Table of Young's modulus, longitudinal speed of sound and elastic constant C13 for crystals that contain silver

This table gives calculated values of the Young's modulus, longitudinal speed of sound and elastic constant C13 for 10 crystals that contain silver. The calculations were carried out with EAM in LAMMPS.

\begin{tabular}{lrrrr}
\hline
crystal & structure & Young's modulus (GPa) & longitudinal speed of sound (km/s) & C13 (GPa) \\
\hline
Al7Ag & R-3m & 74 & 5.694 & 63 \\
AlCu2Ag2 & R3m & 88 & 4.345 & 79 \\
CoCu2Ag & R3m & 91 & 4.325 & 92 \\
CuAg & R-3m & 94 & 4.101 & 81 \\
NiAg3 & P-6m2 & 94 & 3.949 & 73 \\
CoCu2Ag2 & R3m & 101 & 4.323 & 89 \\
CoNi3Ag4 & R3m & 111 & 4.371 & 89 \\
CoAg & P-3m1 & 127 & 4.583 & 95 \\
Fe2Co3Ag3 & P4mm & 132 & 4.691 & 127 \\
AgW4 & I4/m & 312 & 4.946 & 186 \\
\hline
\end{tabular}

In general, the Young's modulus is higher where the elastic constant C13 is higher, with some exceptions. The comparison of CoCu2Ag with CuAg runs against this pattern. Although CoCu2Ag has a higher elastic constant C13 (92 GPa versus 81 GPa), its Young's modulus of 91 GPa is lower than that of CuAg (94 GPa). In this set, AgW4 stands at the top in Young's modulus, with 312 GPa, and Al7Ag at the bottom, with 74 GPa.